### Calculated volume per atom, elastic constant C33 and bulk modulus for crystals of space group P4/mmm

Below you find the volume per atom, elastic constant C33 and bulk modulus of 10 crystals of space group P4/mmm. None of these values were measured. They were calculated with PET-OMat-S in UPET 0.3.1.

| crystal | volume per atom (Å³) | C33 (GPa) | bulk modulus (GPa) |
|---|---|---|---|
| ZrVN2 | 10.750 | 515.03 | 240 |
| TaRh6W | 14.561 | 401.84 | 261 |
| Ti3Rh2Mo | 15.228 | 319.96 | 178 |
| LaAl7N8 | 10.166 | 246.91 | 154 |
| Mn4Co3Ni | 11.821 | 241.84 | 162 |
| CdSnO2 | 15.136 | 166.35 | 110 |
| Ti3Zn5 | 15.321 | 129.50 | 98 |
| Cu2PbPN | 16.419 | 70.84 | 82 |
| CaHgSn2 | 26.422 | 65.19 | 41 |
| K2LiFeH6 | 11.926 | 49.39 | 29 |

The elastic constant C33 is highest for ZrVN2. Its value is 515.03 GPa. The elastic constant C33 is lowest for K2LiFeH6. Its value is 49.39 GPa. The bulk modulus and the elastic constant C33 tend to move together. Where the bulk modulus is higher, the elastic constant C33 is usually higher too. A few crystals may not follow this. Take TaRh6W and ZrVN2 as a counterexample. Their bulk modulus values are 261 GPa and 240 GPa. Their elastic constant C33 values are 401.84 GPa and 515.03 GPa. So TaRh6W has the higher bulk modulus, but its elastic constant C33 is lower.